The following table gives calculated values for the electron affinity, band gap and ionisation energy of 8 films that contain tin. The calculations were carried out in GPAW with HSE06@PBE. All structures had been relaxed beforehand, using PBE.

```
crystal           crystal structure    film  electron affinity (eV)  band gap (eV)  ionisation energy (eV)
SnPb2SeS2(11-20)               P3m1   8.5 Å                     3.2            1.6                     4.8
Cs2SnCl6(100)                 Fm-3m   3.8 Å                     3.7            4.3                     8.0
SnPbTeS(11-20)                  R3m   6.6 Å                     3.9            0.8                     4.7
SiSnC2(11-20)                  P3m1   8.4 Å                     4.3            1.0                     5.3
SnSeS(110)                     Imma   5.4 Å                     4.6            1.7                     6.4
SnSiO4(100)                  Pmn2_1   9.0 Å                     5.8            2.0                     7.7
HfSnO4(100)                    Cmmm  10.3 Å                     5.9            2.7                     8.5
SnO2(100)                    rutile   7.2 Å                     6.4            2.9                     9.2
```

- Among these crystals, the band gap is largest for Cs2SnCl6(100) and smallest for SnPbTeS(11-20), with values of 4.3 eV and 0.8 eV respectively.
- The table suggests a connection between ionisation energy and band gap. Crystals with a higher ionisation energy usually show a larger band gap as well.
- The tendency does not hold for every pair. Compare SiSnC2(11-20) and SnPb2SeS2(11-20): SiSnC2(11-20) has the higher ionisation energy (5.3 eV against 4.8 eV), while its band gap is smaller (1.0 eV against 1.6 eV).
- Of the crystals in the table, 3 contain sulfur. Their mean band gap is 1.4 eV, whereas the remaining crystals have a mean of 2.6 eV.